The data cover 10 films with (110) faces that contain selenium. For each one the table gives the ionisation energy and surface energy. We calculated them with PBE, using GPAW.

| crystal | crystal structure | film | ionisation energy (eV) | surface energy (J/m²) |
|---|---|---|---|---|
| GePbSe2(110) | P4/mmm | 14.9 Å | 4.33 | 0.065 |
| ZnSe2(110) | Pa-3 | 4.5 Å | 5.33 | 0.197 |
| Li3PSe2S2(110) | Fmm2 | 8.7 Å | 5.91 | 0.249 |
| Cd3Se2S(110) | Cmc2_1 | 12.7 Å | 5.86 | 0.257 |
| InCuSe2(110) | I-42d | 4.2 Å | 5.30 | 0.264 |
| Sb4Te3Se3(110) | C2/m | 3.5 Å | 5.00 | 0.331 |
| ZnSe(110) | zinc blende | 6.0 Å | 5.71 | 0.347 |
| PtSnSe4(110) | Imma | 8.2 Å | 5.47 | 0.374 |
| BeSe(110) | zinc blende | 20.1 Å | 5.92 | 0.496 |
| BaSe(110) | rock salt | 9.4 Å | 3.97 | 0.569 |

Among these crystals, the surface energy of BaSe(110) is highest, at 0.569 J/m². The surface energy of GePbSe2(110) is lowest, at 0.065 J/m². Knowing the surface energy of a crystal here does not help predict its ionisation energy.